Computed electron affinity, ionisation energy and band gap of films with (11-20) faces

Calculated with PBE in Quantum ESPRESSO 7.5, the electron affinity, ionisation energy and band gap of 9 films with (11-20) faces are collected in the table below.

| crystal | crystal structure | film | electron affinity (eV) | ionisation energy (eV) | band gap (eV) |
|---|---|---|---|---|---|
| Ga2In2AsPN2(11-20) | – | 7 Å, P at the surface | 4.5 | 4.68 | 0.194 |
| SrAuBi(11-20) | P6_3/mmc | 4.9 Å | 3.1 | 3.87 | 0.731 |
| AlGa2SbAs2(11-20) | P3m1 | 8.4 Å | 4.0 | 4.90 | 0.952 |
| AlGaInN3(11-20) | P3m1 | 9.9 Å | 4.4 | 5.31 | 0.952 |
| Ga3B2SbAs4(11-20) | R3m | 3.9 Å | 4.0 | 5.27 | 1.301 |
| Si3GeSn2(11-20) | P3m1 | 6.3 Å, H-capped | 3.4 | 4.74 | 1.369 |
| Al3Ga2As5(11-20) | R3m | 4.1 Å | 3.7 | 5.45 | 1.787 |
| MgZn4S5(11-20) | R3m | 5.8 Å | 3.4 | 6.17 | 2.721 |
| NaYS2(11-20) | R-3m | 4.0 Å | 2.5 | 5.64 | 3.123 |

As a rule, a larger band gap goes with a higher ionisation energy in this table, though not in every case. Not every pair follows this. For Si3GeSn2(11-20), the band gap is larger than for AlGaInN3(11-20) (1.369 eV against 0.952 eV), but the ionisation energy is lower (4.74 eV against 5.31 eV). A mean band gap of 1.037 eV is found for the 5 crystals that contain gallium, against 1.986 eV for the others.